**A table of mean nearest-neighbour distance and formation energy for crystals that contain bismuth**

This table gathers mean nearest-neighbour distance and formation energy for 7 crystals that contain bismuth. All of them came from r2SCAN+D3(BJ) calculations run in VASP 6.6.1.

| crystal | mean nearest-neighbour distance (Å) | formation energy (eV/atom) |
|---|---|---|
| Bi8Te9 (R-3m) | 3.09 | -0.2373 |
| BiI (C2/m) | 3.08 | -0.5141 |
| BiSb5Te7Se2 (Cm) | 2.96 | -0.1780 |
| PdBi2 (I4/mmm) | 2.96 | -0.1643 |
| Bi3Sb3Se4S2 (P3m1) | 2.84 | -0.2468 |
| Bi2BrClO2 (Imma) | 2.58 | -1.4326 |
| NbSi2Bi (P6_3mc) | 2.54 | 0.6979 |

There was no obvious pattern connecting the mean nearest-neighbour distance to the formation energy in this set. No crystal in the table exceeded the mean nearest-neighbour distance of Bi8Te9, which came to 3.09 Å, and none fell below the 2.54 Å of NbSi2Bi.